**Crystals of space group P-6m2: volume per atom, maximum zone-centre phonon frequency without LO shift, Fermi velocity and density**

For 6 crystals of space group P-6m2, the table gives the volume per atom, maximum zone-centre phonon frequency without LO shift, Fermi velocity and density. These are calculated values, obtained with LDA in SIESTA 5.4.2.

| crystal | volume per atom (Å³) | max. phonon at Γ, no LO shift (cm⁻¹) | mean Fermi velocity (×10⁵ m/s) | density (g/cm³) |
|---|---|---|---|---|
| SiSnN2 | 14.01 | 803 | 4.326 | 5.18 |
| Sn2SbI | 32.31 | 146 | 6.555 | 6.24 |
| Mn2TeSe | 18.68 | 196 | 2.801 | 7.03 |
| HfNb3 | 18.33 | 237 | 3.891 | 10.36 |
| TiWN2 | 9.58 | 647 | 2.398 | 11.25 |
| PtIr3 | 14.19 | 210 | 4.332 | 22.57 |

Looking down the table, you will see that a lower maximum zone-centre phonon frequency without LO shift mostly comes with a larger volume per atom, although not in every case. Compare SiSnN2 with TiWN2. The volume per atom is 14.01 Å³ for SiSnN2 and 9.58 Å³ for TiWN2, so SiSnN2 has the larger volume per atom. Even so, its maximum zone-centre phonon frequency without LO shift is higher: 803 cm⁻¹ against 647 cm⁻¹.

Expect measured densities to be a little lower: LDA tends to give volumes slightly smaller than measured.